Mean nearest-neighbour distance and formation energy of crystals that contain nitrogen, computed values

All mean nearest-neighbour distance and formation energy values for the 9 crystals that contain nitrogen below were calculated in MACE 0.3.16 at the MACE-MPA-0 level.

\begin{tabular}{lrrr}
\hline
crystal & structure & mean nearest-neighbour distance (Å) & formation energy (eV/atom) \\
\hline
BC2N & Pmm2 & 1.5588 & -0.21 \\
Hf2MoN3 & Immm & 2.2280 & -1.32 \\
ZrHfNbN3 & P3m1 & 2.2387 & -1.53 \\
TaAlN2 & P-6 & 2.0774 & -0.75 \\
ZrNbAlN3 & I4mm & 2.1011 & -1.18 \\
V2CN & P4/mmm & 2.0647 & -0.74 \\
ZrHf2TiN4 & Pmm2 & 2.2216 & -1.77 \\
ZrTiW2N2 & Amm2 & 2.0953 & -0.74 \\
Y2AlBN4 & Cm & 1.8029 & -1.06 \\
\hline
\end{tabular}

The formation energy is highest for BC2N, at -0.21 eV/atom, and lowest for ZrHf2TiN4, at -1.77 eV/atom. There is a general tendency for the formation energy to be lower in crystals whose mean nearest-neighbour distance is larger. This is not without exceptions. ZrTiW2N2, whose mean nearest-neighbour distance of 2.0953 Å is larger than that of Y2AlBN4 (1.8029 Å), has a formation energy of -0.74 eV/atom, which is higher than the -1.06 eV/atom of Y2AlBN4. Taken separately, the 3 crystals that contain hafnium average -1.54 eV/atom in formation energy, and the rest average -0.78 eV/atom.